Computed band gaps of crystals of two elements

The band gaps in the following table were computed in VASP with G0W0@PBE, for 9 crystals of two elements. These values were computed on structures that had already been relaxed with PBE+D3(BJ). I added the mean atomic mass for comparison. It comes from the formula, not from the calculations.

| crystal | mean atomic mass (u) | band gap (eV) |
|---|---|---|
| NiO2 (P-3m1) | 30.23 | 1.519 |
| HgI2 (P4_2/nmc) | 151.46 | 2.024 |
| Al2S3 (P-3m1) | 30.03 | 2.055 |
| GeC (zinc blende) | 42.32 | 2.276 |
| SbI3 (R-3) | 125.62 | 2.735 |
| PI3 (R-3) | 102.92 | 2.738 |
| NaI (Cmmm) | 74.95 | 4.325 |
| CdCl2 (R-3m) | 61.10 | 5.375 |
| MgCl2 (R-3m) | 31.74 | 8.138 |

Of all the crystals here, MgCl2 has the largest band gap (8.138 eV), while NiO2 has the smallest (1.519 eV). Comparing the mean atomic mass with the band gap, there is no clear relation between them for this set of crystals.